# Computed values of bulk modulus, Debye temperature and lattice parameter a for crystals of space group P2/m that contain carbon

This table contains 8 crystals of space group P2/m that contain carbon together with their bulk modulus, Debye temperature and lattice parameter a. None of the values were taken from elsewhere, since I calculated all of them with MACE-MPA-0 in MACE 0.3.16.

| crystal | bulk modulus (GPa) | elastic Debye temperature (K) | a (Å) |
|---|---|---|---|
| HfTiTa4Nb4C10 | 335.8 | 640.9 | 5.492 |
| HfTaC2 | 334.5 | 598.7 | 5.587 |
| TiTaNb2C4 | 324.6 | 711.9 | 5.458 |
| TaVC2 | 304.4 | 638.7 | 5.324 |
| Ta2W2CN | 277.3 | 340.0 | 4.851 |
| Zr4Hf4SiCN6 | 224.5 | 485.6 | 5.753 |
| CaAl2C2 | 103.5 | 608.7 | 4.104 |
| CaIn2C2 | 65.9 | 284.2 | 4.034 |

- There is a rough trend in the table. The crystals with a higher Debye temperature usually also have a higher bulk modulus.
- An example that breaks the pattern is TaVC2 compared with HfTaC2. Its Debye temperature (638.7 K) is higher than that of HfTaC2 (598.7 K), and still its bulk modulus (304.4 GPa) is lower than the 334.5 GPa of HfTaC2.
- The comparison of CaAl2C2 with Ta2W2CN breaks the tendency too: CaAl2C2 has a higher Debye temperature, 608.7 K rather than 340.0 K, but a bulk modulus that is lower, 103.5 GPa rather than 277.3 GPa.
- The Debye temperature ranges from 284.2 K for CaIn2C2 to 711.9 K for TiTaNb2C4.
- The Debye temperature is almost equal for HfTaC2 (598.7 K) and CaAl2C2 (608.7 K). Their bulk modulus, however, differs clearly: 334.5 GPa for HfTaC2 and 103.5 GPa for CaAl2C2.